Computed defect formation energy and outward shift of the neighbours of point defects in crystals that contain phosphorus

The table below lists the defect formation energy and outward shift of the neighbours of 12 point defects in crystals that contain phosphorus. All values were calculated with PBEsol in GPAW 26.7.0.

| crystal | crystal structure | defect | defect formation energy (eV) | mean outward shift of neighbours (Å) |
|---|---|---|---|---|
| Al4As3P | Pmm2 | P-on-As antisite (site 1 of 2), cell of 32 atoms | -0.276 | -0.063 |
| BaSrPI | R3m | Sr-on-Ba antisite, cell of 28 atoms | 0.028 | -0.039 |
| Ca3Ag3AsP2 | P-62m | Ag vacancy, cell of 26 atoms | 0.748 | -0.021 |
| B12AsP | R3m | As-on-P antisite, cell of 56 atoms | 0.865 | 0.054 |
| In4AsP3 | R3m | As-on-In antisite (site 2 of 4), +1% biaxial strain in the (0001) plane, cell of 32 atoms | 1.769 | -0.033 |
| Al2InAsP2 | Imm2 | In vacancy, cell of 29 atoms | 3.486 | -0.334 |
| Al3InP4 | P-43m | In-on-P antisite, cell of 32 atoms | 3.864 | 0.202 |
| AlP | zinc blende | Al vacancy, cell of 31 atoms | 4.050 | -0.098 |
| Al2AsP | R3m | As vacancy, +4.5% biaxial strain in the (0001) plane, cell of 27 atoms | 4.251 | -0.161 |
| BP | zinc blende | P-on-B antisite, cell of 32 atoms | 4.328 | 0.224 |
| TaNbP2 | Cm | Ta vacancy (site 3 of 3), cell of 35 atoms | 4.616 | -0.058 |
| MnP2O6 | P-31m | O vacancy, cell of 26 atoms | 5.086 | -0.075 |

The outward shift of the neighbours does not follow the defect formation energy in any evident way. For the 6 crystals that contain arsenic, the mean defect formation energy is 1.807 eV. It is 3.662 eV for all other crystals. Only neutral defects are treated. The pure elements serve as the source and sink for the atoms exchanged.